### Density, lattice parameter b and volume per atom for a set of crystals of space group Pm that contain carbon

This table contains calculated values of density, lattice parameter b and volume per atom for 8 crystals of space group Pm that contain carbon. All calculations were done in UPET 0.3.1 using PET-OMAD-S.

\begin{tabular}{lrrr}
\hline
crystal & density (g/cm³) & b (Å) & volume per atom (Å³) \\
\hline
SiGe10Sn4C & 5.47 & 4.0131 & 23.53 \\
Si3Sn4C & 5.55 & 3.0987 & 21.37 \\
Si6GeC & 3.02 & 3.6424 & 17.38 \\
ScRh6Te2C2 & 9.39 & 3.3278 & 15.14 \\
TaSiC2 & 7.94 & 3.2097 & 12.18 \\
Ta3Nb3C4N2 & 10.58 & 2.9207 & 11.75 \\
HfSi4CN8 & 4.58 & 2.9335 & 10.75 \\
TaNbW2C2N2 & 13.72 & 2.8445 & 10.50 \\
\hline
\end{tabular}

The largest lattice parameter b in the table is that of SiGe10Sn4C, 4.0131 Å, and the smallest is that of TaNbW2C2N2, 2.8445 Å. The volume per atom and the lattice parameter b tend to increase together: crystals with a larger volume per atom mostly have a larger lattice parameter b. One exception is Si3Sn4C. Its volume per atom is larger than that of ScRh6Te2C2 (21.37 Å³ against 15.14 Å³), but its lattice parameter b, 3.0987 Å, is smaller than that of ScRh6Te2C2, 3.3278 Å. Separating the 3 crystals that contain nitrogen from the others gives mean lattice parameters b of 2.8996 Å and 3.4583 Å, respectively.